**Calculated elastic constant C12, transverse speed of sound and lattice parameter a of crystals of space group Pm-3m that contain carbon**

This table collects the calculated elastic constant C12, transverse speed of sound and lattice parameter a of 14 crystals of space group Pm-3m that contain carbon. VASP 6.6.1 serves for all calculations, which use r2SCAN.

```json
[
  {"crystal": "Ti4CN3", "C12 (GPa)": 119.3, "transverse speed of sound (km/s)": 6.4, "a (Å)": 4.26},
  {"crystal": "NbV3C4", "C12 (GPa)": 136.5, "transverse speed of sound (km/s)": 5.9, "a (Å)": 4.25},
  {"crystal": "ZrV3C4", "C12 (GPa)": 133.8, "transverse speed of sound (km/s)": 5.7, "a (Å)": 4.31},
  {"crystal": "Sc3AlC", "C12 (GPa)": 41.5, "transverse speed of sound (km/s)": 5.3, "a (Å)": 4.51},
  {"crystal": "Zr4CN3", "C12 (GPa)": 117.0, "transverse speed of sound (km/s)": 4.9, "a (Å)": 4.62},
  {"crystal": "Sc3InC", "C12 (GPa)": 42.5, "transverse speed of sound (km/s)": 4.4, "a (Å)": 4.55},
  {"crystal": "TaMo3C4", "C12 (GPa)": 177.2, "transverse speed of sound (km/s)": 4.3, "a (Å)": 4.39},
  {"crystal": "Hf3MoC4", "C12 (GPa)": 133.0, "transverse speed of sound (km/s)": 4.1, "a (Å)": 4.56},
  {"crystal": "Ta4C3N", "C12 (GPa)": 124.4, "transverse speed of sound (km/s)": 3.9, "a (Å)": 4.45},
  {"crystal": "Sc3TlC", "C12 (GPa)": 42.1, "transverse speed of sound (km/s)": 3.8, "a (Å)": 4.54},
  {"crystal": "Hf4CN3", "C12 (GPa)": 126.5, "transverse speed of sound (km/s)": 3.7, "a (Å)": 4.54},
  {"crystal": "Sc3PbC", "C12 (GPa)": 43.4, "transverse speed of sound (km/s)": 3.6, "a (Å)": 4.55},
  {"crystal": "Y3TlC", "C12 (GPa)": 32.6, "transverse speed of sound (km/s)": 3.2, "a (Å)": 4.91},
  {"crystal": "Lu3TlC", "C12 (GPa)": 34.3, "transverse speed of sound (km/s)": 2.7, "a (Å)": 4.76}
]
```

A larger lattice parameter a mostly goes with a lower transverse speed of sound in this set. Zr4CN3 and Sc3TlC illustrate a departure: the lattice parameter a is 4.62 Å for Zr4CN3 and 4.54 Å for Sc3TlC, but the transverse speed of sound of Zr4CN3 (4.9 km/s) is higher than that of Sc3TlC (3.8 km/s). Sc3InC and Ta4C3N form another exception. Sc3InC has the larger lattice parameter a (4.55 Å versus 4.45 Å), yet its transverse speed of sound is higher (4.4 km/s versus 3.9 km/s). The lattice parameter a ranges from 4.25 Å for NbV3C4 to 4.91 Å for Y3TlC.